# Density of states near the Fermi level and work function for a set of films with (010) faces that contain silicon

Using VASP with PBE, we calculated the density of states near the Fermi level and work function of 12 films with (010) faces that contain silicon. The results are tabulated here. Before the present calculations, each structure was relaxed with PBEsol.

| crystal | crystal structure | film | DOS within 0.2 eV of the Fermi level (states/eV per atom) | work function (eV) |
|---|---|---|---|---|
| NiPdSiGe(010) | P2_1/m | 3.4 Å | 0.47 | 4.57 |
| TiSi2(010) | Fddd | 6.1 Å | 0.61 | 4.68 |
| Ba6SiGe3Pb2(010) | – | 8 Å, Pb at the surface | 0.95 | 3.11 |
| CoNiSi2(010) | – | 12 Å, Co at the surface | 0.50 | 4.17 |
| WMoSi3Ge(010) | Amm2 | 9.1 Å | 0.53 | 4.28 |
| Ba6SiGe3As2(010) | – | 8 Å, As at the surface | 0.90 | 3.13 |
| ZrTiSi2(010) | P2_1/m | 7.4 Å | 0.59 | 3.70 |
| ZrPtSi2(010) | Pmc2_1 | 20.8 Å | 0.61 | 3.01 |
| TiNbSi4(010) | Amm2 | 7.0 Å | 0.51 | 4.54 |
| TiSi(010) | Pnma | 7.2 Å | 0.69 | 3.94 |
| NiPtSi2(010) | Pmc2_1 | 17.3 Å | 0.43 | 4.68 |
| PdPtSiGe(010) | P2_1/m | 5.4 Å | 0.47 | 4.63 |

A higher density of states near the Fermi level mostly goes with a smaller work function, though not in every case. Compared with CoNiSi2(010), TiSi2(010) has a higher density of states near the Fermi level (0.61 states/eV per atom versus 0.50 states/eV per atom) and yet a larger work function (4.68 eV versus 4.17 eV). Among the 3 crystals that contain nickel, the mean density of states near the Fermi level is 0.47 states/eV per atom. For all others it is 0.65 states/eV per atom. Across the set, density of states near the Fermi level spans 0.43 states/eV per atom (NiPtSi2(010)) to 0.95 states/eV per atom (Ba6SiGe3Pb2(010)).